# Mean nearest-neighbour distance and formation energy of crystals of space group P6_3/mmc

For 10 crystals of space group P6_3/mmc, the mean nearest-neighbour distance and formation energy shown below come from calculations with rev-vdW-DF2, run in VASP.

\begin{tabular}{lrr}
\hline
crystal & mean nearest-neighbour distance (Å) & formation energy (eV/atom) \\
\hline
SnC & 2.074 & 1.28 \\
InCu2 & 2.599 & 0.09 \\
InAg2 & 2.806 & 0.00 \\
InAu2 & 2.811 & -0.09 \\
GaMo2C & 2.273 & -0.17 \\
CuS & 2.198 & -0.30 \\
Ti2SbP2 & 2.496 & -0.44 \\
Ta2Al3Ni & 2.577 & -0.47 \\
Ta2Al3Pt & 2.625 & -0.61 \\
TaS2 & 2.476 & -1.20 \\
\hline
\end{tabular}

SnC tops the list for formation energy with 1.28 eV/atom, while TaS2 comes last with −1.20 eV/atom. Set side by side, the formation energies and mean nearest-neighbour distances in the table do not follow each other in any obvious way.

Along InCu2 0.09 eV/atom, InAg2 0.00 eV/atom, InAu2 −0.09 eV/atom, with a single element moving down its group, the formation energy goes down without a break. The 3 crystals that contain tantalum have a mean formation energy of −0.76 eV/atom, the others one of 0.05 eV/atom.